Calculated energy above the bulk and mean nearest-neighbour distance for sheets that contain bismuth

I ran SevenNet-l3i5+D3(BJ) calculations in SevenNet on 11 sheets that contain bismuth to get their energy above the bulk and mean nearest-neighbour distance. The table gives the results.

| crystal | form | energy above the bulk (J/m²) | mean nearest-neighbour distance (Å) |
|---|---|---|---|
| BiSbTe2Se | 2 layers | 0.424 | 3.0129 |
| BiSb3Te2Se4 | single layer | 0.410 | 2.8523 |
| Bi2Te2Se | 2 layers | 0.414 | 3.0531 |
| Bi2SeS2 | 2 layers | 0.345 | 2.7958 |
| Bi2Sb2Te5S | single layer | 0.421 | 2.9643 |
| Bi2Se3 | 3 layers | 0.391 | 2.9032 |
| BiSb3Te6 | single layer | 0.449 | 3.0123 |
| GaBiCS | 2 layers | 0.372 | 2.1790 |
| BiAsTeSe2 | 2 layers | 0.340 | 2.8085 |
| BiSbTe3 | 3 layers | 0.449 | 3.0590 |
| LiBiCl4 | single layer | 0.165 | 2.6336 |

I get a mean energy above the bulk of 0.415 J/m² for the 7 crystals that contain tellurium and 0.318 J/m² for the remaining ones. As a rule, a larger mean nearest-neighbour distance goes with a higher energy above the bulk in this table.

An exception I find is Bi2Te2Se, whose mean nearest-neighbour distance (3.0531 Å) is larger than that of BiSb3Te6 (3.0123 Å) while its energy above the bulk (0.414 J/m²) is lower than that of BiSb3Te6 (0.449 J/m²). BiAsTeSe2 and GaBiCS likewise break the pattern. Of the two, BiAsTeSe2 has the larger mean nearest-neighbour distance, 2.8085 Å against 2.1790 Å for GaBiCS. Even so, the energy above the bulk I obtained for BiAsTeSe2, 0.340 J/m², is lower than the 0.372 J/m² of GaBiCS.